The table below lists 10 crystals that contain gold with their mean nearest-neighbour distance and minimum optical phonon frequency. All of these values come from PET-OMat-S+D3(BJ) calculations run in UPET 0.3.1.

| crystal | mean nearest-neighbour distance (Å) | min. optical phonon at Γ (cm⁻¹) |
|---|---|---|
| InAuCl4 (R-3m) | 2.30 | -104.31 |
| Al5AuS8 (F-43m) | 2.33 | -81.16 |
| AlAuTeSe (Pmm2) | 2.65 | -75.57 |
| AgAuBr2 (P3m1) | 2.76 | -65.40 |
| InAuBr4 (C2/m) | 2.72 | -50.35 |
| AgAuI2 (P3m1) | 2.86 | -43.40 |
| ScAuBr4 (C2/m) | 2.68 | -42.55 |
| CdAu2SnS4 (I-42m) | 2.47 | -36.27 |
| Al2AgAuS4 (P222_1) | 2.31 | -29.92 |
| In2AgAuS4 (P222_1) | 2.46 | -29.41 |

If you look for a relation between the mean nearest-neighbour distance and the minimum optical phonon frequency here, you won't find a clear one. The minimum optical phonon frequency is highest for In2AgAuS4 (-29.41 cm⁻¹) and lowest for InAuCl4 (-104.31 cm⁻¹).

Averaged over the 4 crystals that contain silver, the minimum optical phonon frequency is -42.03 cm⁻¹. Over the remaining crystals it is -65.03 cm⁻¹. For InAuCl4 and Al2AgAuS4 the mean nearest-neighbour distance is almost equal, 2.30 Å versus 2.31 Å. The minimum optical phonon frequency is not: -104.31 cm⁻¹ versus -29.92 cm⁻¹. If a frequency in this table comes out below zero, read it as an imaginary frequency. It shows that the structure would not stay in this form. Calculations like these do not tell us whether all of these crystals can be made, and some exist only on paper.